## Crystals that contain chromium: band gap on the k-point mesh and net spin moment per atom

Calculated values (r2SCAN, VASP) of the band gap on the k-point mesh and net spin moment per atom are tabulated for 17 crystals that contain chromium. Geometries: relaxed earlier with PBE+U. Zero stands for any gap under 0.1 eV. Values of mean atomic mass follow directly from the chemical formula.

```
crystal               mean atomic mass (u)  gap on the k-point mesh (eV)  net moment per atom (μB)
Sr6Cr5PtO18 (P3m1)                      42                          0.00                     0.027
Cr2Se3O9 (P6_3/m)                       35                          2.66                     0.000
CaCrAg2F7 (Ima2)                        40                          2.06                     0.273
Rb3KCr2F12 (P-4m2)                      35                          0.65                     0.223
Na4CrCu2O6 (Cm)                         28                          0.00                     0.308
Cr2Ag4O5 (Fddd)                         56                          0.00                     0.000
Ba5CrNi2O10 (I4/mmm)                    56                          0.00                     0.236
Ta2Zn2Cr2O9 (C2)                        49                          0.30                     0.532
Li3CrF6 (P-4n2)                         19                          3.38                     0.300
NaCrF5 (Pmc2_1)                         24                          0.80                     0.000
Zn2CrGaO5 (P6_3/mmc)                    37                          1.81                     0.333
BaSr2Cr3O9 (P1)                         41                          0.15                     0.400
SrV2Cr2O8 (P1)                          32                          0.32                     0.615
NbCrO4 (I4_1md)                         35                          1.63                     0.500
Mg5ZrCr4O15 (Pmm2)                      26                          0.21                     0.001
Cr2Ge2O7 (C2/m)                         33                          2.32                     0.000
NaLiCr3O7 (Pm)                          25                          0.00                     0.500
```

Sorting by the net spin moment per atom gives no clear ordering of the band gap on the k-point mesh.

Calculations of this kind do not show whether all of these crystals can be made. Some of them exist only on paper.